The following table gives 14 crystals of space group Imm2 together with their densities of states near the Fermi level, as obtained from PBE calculations run in GPAW. Keep in mind that a different method, PBEsol, was used to relax the crystal structures before these calculations were done. The column with the mean atomic mass follows from the formula alone, not from the calculations.

```
crystal    mean atomic mass (u)  DOS within 0.2 eV of the Fermi level (states/eV per atom)
Al3AsN2                      31                                                       0.14
Si4GeC                       33                                                       0.07
Ga3AsN2                      52                                                       0.05
BaSrCuO3                     56                                                       0.12
In3AsN2                      75                                                       0.10
TaNbN2                       75                                                       0.07
Tl2MoB2                     105                                                       0.39
Ga3Bi2P                     110                                                       0.07
InSbTe2Se                   114                                                       0.41
Hg2SnTeS2                   119                                                       0.31
ZrHfCr2W2                   124                                                       0.54
ZrHfNb2W2                   137                                                       0.91
ZrHfW2Mo2                   138                                                       0.49
Au2SnTe3                    149                                                       0.24
```

The density of states near the Fermi level ranges from 0.05 states/eV per atom for Ga3AsN2 up to 0.91 states/eV per atom for ZrHfNb2W2. The density of states near the Fermi level follows the mean atomic mass fairly well here. In most pairs of crystals, the one with the higher mean atomic mass also has the higher density of states near the Fermi level. Not every pair follows this pattern. Compare TaNbN2 and Al3AsN2: TaNbN2 has the higher mean atomic mass, 75 u to 31 u, and still its density of states near the Fermi level, 0.07 states/eV per atom, is lower than the 0.14 states/eV per atom of Al3AsN2. Although the mean atomic mass is almost equal for ZrHfNb2W2 (137 u) and ZrHfW2Mo2 (138 u), their density of states near the Fermi level differs clearly, 0.91 states/eV per atom against 0.49 states/eV per atom.